## Data on crystals that contain barium: volume per atom and band gap

The table below lists the volume per atom and band gap of 11 crystals that contain barium, calculated with PBEsol in VASP 6.6.1. Mean atomic masses were obtained from the formulas, not from the calculations.

```
crystal     structure  volume per atom (Å³)  mean atomic mass (u)  band gap (eV)
BaSrHf2O6        Pmm2                 14.04                    68            3.6
Ba2HfTe4       I4/mmm                 36.96                   138            0.0
BaCa        CsCl type                 49.49                    89            0.0
BaSrNiWO6       F-43m                 12.47                    56            0.9
Ba2TiTe4       I4/mmm                 34.46                   119            0.0
BaCaSb4O12      P-31m                 14.64                    48            2.9
BaSrTa2O6       Fm-3m                 13.33                    68            0.0
Ba2SrTi3O9       Cmm2                 12.47                    43            1.8
Ba2LiInO4      P4/mmm                 17.72                    58            1.2
BaMn2Si2       I4/mmm                 19.37                    61            0.0
Ba2CdB6O12        R-3                 12.13                    31            4.4
```

Split by whether they contain oxygen, the crystals give mean values of band gap of 2.1 eV for the 7 that do and 0.0 eV for those that do not. On the whole, the band gap runs against the mean atomic mass, with a higher mean atomic mass usually accompanied by a smaller band gap. One case against the tendency: BaSrHf2O6, with a higher mean atomic mass than BaSrNiWO6 (68 u against 56 u), has a band gap of 3.6 eV, which is larger than the 0.9 eV of BaSrNiWO6. For band gaps, PBEsol usually gives values smaller than those found in measurements.